All values in the table were calculated with PBE+D3(BJ) using VASP. They cover the Poisson's ratio and lattice parameter b of 9 crystals of space group P2_1/m.

<table>
<tr><th>crystal</th><th>Poisson's ratio</th><th>b (Å)</th></tr>
<tr><td>In2SeS</td><td>0.268</td><td>4.06</td></tr>
<tr><td>GeSeS</td><td>0.253</td><td>3.49</td></tr>
<tr><td>ZrS3</td><td>0.251</td><td>3.61</td></tr>
<tr><td>TiS3</td><td>0.248</td><td>3.37</td></tr>
<tr><td>HfS3</td><td>0.242</td><td>3.57</td></tr>
<tr><td>Al2SeS</td><td>0.236</td><td>3.67</td></tr>
<tr><td>PtSeS</td><td>0.217</td><td>3.68</td></tr>
<tr><td>HfSeS</td><td>0.207</td><td>3.66</td></tr>
<tr><td>HfTiN2Cl2</td><td>0.201</td><td>3.37</td></tr>
</table>

In2SeS has the highest Poisson's ratio in the table (0.268), and HfTiN2Cl2 has the lowest Poisson's ratio (0.201). Lattice parameter b and Poisson's ratio show no consistent trend with respect to each other here. Splitting the table into the 3 crystals that contain hafnium and the rest gives mean Poisson's ratios of 0.217 and 0.245. Within one group, the Poisson's ratio follows no monotonic course along the series TiS3 0.248, ZrS3 0.251, HfS3 0.242.